For 7 point defects in crystals that contain tin, the table gives the gap between filled and empty levels and maximum atomic spin moment. These are calculated values, obtained with PBE+D3(BJ) in VASP. We took the structures as relaxed with r2SCAN and did not relax them again.

| crystal | crystal structure | defect | gap between filled and empty levels (eV) | max. spin moment of an atom (μB) |
|---|---|---|---|---|
| SiGe2Sn3N8 | Pm | Sn vacancy (site 1 of 3), cell of 27 atoms | 0.05 | 0.61 |
| SnO2 | I4_1/amd | P-doped, cell of 30 atoms | 0.64 | 0.39 |
| GeSnO4 | Pc | Al-doped, cell of 24 atoms | 0.28 | 0.36 |
| Ge2SnO6 | C2/c | Bi-doped, cell of 36 atoms | 0.03 | 0.17 |
| Rb2SnCl6 | Fm-3m | Bi-doped, cell of 36 atoms | 0.12 | 0.14 |
| MgSnO3 | R-3 | Li-doped, cell of 40 atoms | 0.00 | 0.11 |
| SnC | zinc blende | Bi-doped, cell of 32 atoms | 0.00 | 0.09 |

Crystals with a larger maximum atomic spin moment mostly have a larger gap between filled and empty levels as well, though the trend is not strict. Compare the Sn vacancy in SiGe2Sn3N8 and Al-doped GeSnO4. The maximum atomic spin moment is larger for the Sn vacancy in SiGe2Sn3N8 (0.61 μB against 0.36 μB), but the gap between filled and empty levels of the Sn vacancy in SiGe2Sn3N8 is smaller (0.05 eV against 0.28 eV), contrary to the trend.